### Crystals of space group Pmm2 that contain arsenic and their lattice parameter a and density

Listed here are 8 crystals of space group Pmm2 that contain arsenic with their lattice parameter a and density. The values come from calculations with SevenNet-0, run in SevenNet.

```
crystal,a (Å),density (g/cm³)
Ta3Nb3As2P4,3.403,9.051
GaIn3As4,4.291,5.269
AlGaIn2As4,4.206,4.893
AlInSbAs,4.267,4.740
AlInAsP,4.095,4.151
CaMgAsI,4.522,3.037
CaMgAsCl,4.306,2.874
CaMgAsBr,4.461,2.769
```

CaMgAsI shows the largest lattice parameter a in the table (4.522 Å), while Ta3Nb3As2P4 shows the smallest (3.403 Å). Crystals with a larger lattice parameter a tend to have a lower density. Compared with AlInAsP, GaIn3As4 has a larger lattice parameter a, 4.291 Å against 4.095 Å. Even so, its density of 5.269 g/cm³ is higher than that of AlInAsP, 4.151 g/cm³.